Change in volume per atom and distance to the site's neighbours calculated for point defects in crystals that contain tin

For 7 point defects in crystals that contain tin we have calculated the change in volume per atom and distance to the site's neighbours with PET-OMat-S, using UPET, and the results are collected in the following table.

```
crystal        crystal structure                      defect  change in volume (%)  mean distance to neighbours (Å)
GeSn                        P3m1  Sb-doped, cell of 24 atoms                  0.59                             2.81
SnC3O8                        C2  Ga-doped, cell of 24 atoms                  9.25                             1.89
Si2GeSnC2                  I-4m2  Bi-doped, cell of 30 atoms                  1.64                             2.35
CdCu2SnTe2Se2               Fmm2  As-doped, cell of 32 atoms                 -1.55                             2.49
Au5Sn                        R32  Re-doped, cell of 24 atoms                 -2.01                             2.90
Si2Ge2Sn                     R3m  As-doped, cell of 30 atoms                  1.02                             2.63
Si5SnC6                     P3m1                     5.56% P                  3.24                             2.22
```

Of all the crystals in the table, Ga-doped SnC3O8 has the largest change in volume per atom, 9.25 %, and Re-doped Au5Sn the smallest, -2.01 %. As a broad tendency, the crystals with the larger distance to the site's neighbours are those with the smaller change in volume per atom, but the tendency admits exceptions. One departure from the rule is found in Sb-doped GeSn, whose distance to the site's neighbours of 2.81 Å is larger than the 2.49 Å of As-doped CdCu2SnTe2Se2, while its change in volume per atom of 0.59 % is larger than the -1.55 % of As-doped CdCu2SnTe2Se2.